## Results for crystals that contain bismuth: density, volume per atom and formation energy

This memo covers 11 crystals that contain bismuth. For each one the table gives density, volume per atom and formation energy, as calculated with PBEsol+D3(BJ) in SIESTA.

\begin{tabular}{lrrrr}
\hline
crystal & structure & density (g/cm³) & volume per atom (Å³) & formation energy (eV/atom) \\
\hline
BiSbTe2 & P3m1 & 7.816 & 31.12 & -0.164 \\
Bi4Sb4Te10SeS & P1 & 7.332 & 30.69 & -0.194 \\
Bi4AsTe3SeBr & Cm & 7.987 & 30.20 & -0.272 \\
K2LiBiCl6 & P4/mmm & 2.920 & 28.82 & -1.725 \\
Bi4AsTeSe3Br & Cm & 7.886 & 28.54 & -0.325 \\
BiSbSe2 & P3m1 & 7.522 & 26.97 & -0.311 \\
BiSbSe3 & R3m & 7.089 & 26.59 & -0.361 \\
BiSbS2 & P3m1 & 6.707 & 24.44 & -0.497 \\
BaBiS2F & P4/nmm & 6.041 & 23.61 & -2.000 \\
SrBiS2F & P4/nmm & 5.764 & 21.88 & -2.023 \\
CaBiS2F & P4/nmm & 5.362 & 20.57 & -1.977 \\
\hline
\end{tabular}

The density is highest for Bi4AsTe3SeBr, at 7.987 g/cm³, and lowest for K2LiBiCl6, at 2.920 g/cm³. In most cases a higher formation energy goes along with a higher density. Bi4Sb4Te10SeS and Bi4AsTeSe3Br are a case where it does not hold. Bi4Sb4Te10SeS has -0.194 eV/atom for formation energy and Bi4AsTeSe3Br has -0.325 eV/atom, yet the density of Bi4Sb4Te10SeS is lower, at 7.332 g/cm³ against 7.886 g/cm³. Taking the 4 crystals that contain tellurium as one group, their mean density is 7.755 g/cm³, while the rest of the table averages 5.915 g/cm³.